The mean nearest-neighbour distance and band gap of 8 sheets that contain oxygen are given below. Each value is a calculated result. The calculations used LDA in SIESTA.

| crystal | mean nearest-neighbour distance (Å) | band gap (eV) |
|---|---|---|
| CrRe2MoO12 | 1.76 | 0.000 |
| CuO | 1.92 | 0.000 |
| IrMoO4 | 2.01 | 0.000 |
| CuSnO2 | 1.99 | 0.000 |
| CdGe5O6 | 1.99 | 1.440 |
| CdSn5O6 | 2.18 | 1.754 |
| CdSnO2 | 2.18 | 1.842 |
| CdPb5O6 | 2.25 | 2.430 |

Among the crystals here, 4 contain cadmium. For these, the band gap averages 1.867 eV. For all others it averages 0.000 eV. The mean nearest-neighbour distance mostly grows with the band gap. A few crystals may break this pattern. An exception: CdGe5O6 has a band gap of 1.440 eV, above the 0.000 eV of IrMoO4. Its mean nearest-neighbour distance, 1.99 Å, is smaller than the 2.01 Å of IrMoO4.